Calculated maximum atomic spin moment and density of states near the Fermi level for crystals of space group Cmmm

Listed below are maximum atomic spin moment and density of states near the Fermi level of 9 crystals of space group Cmmm. All values were calculated with PBE using VASP 6.6.1.

```
crystal    max. spin moment of an atom (μB)  DOS within 0.2 eV of the Fermi level (states/eV per atom)
MnRu                                    2.9                                                       1.33
Fe7Pt                                   2.7                                                       0.91
CsKFe4As4                               0.9                                                       0.81
Fe5Ni3                                  2.7                                                       0.81
MnCrS4                                  2.8                                                       0.65
MgCuF4                                  0.7                                                       0.55
Cu2AgF4                                 0.4                                                       0.53
VNCl                                    0.9                                                       0.35
MnWO4                                   3.9                                                       0.28
```

In these data, density of states near the Fermi level does not follow maximum atomic spin moment in any clear way.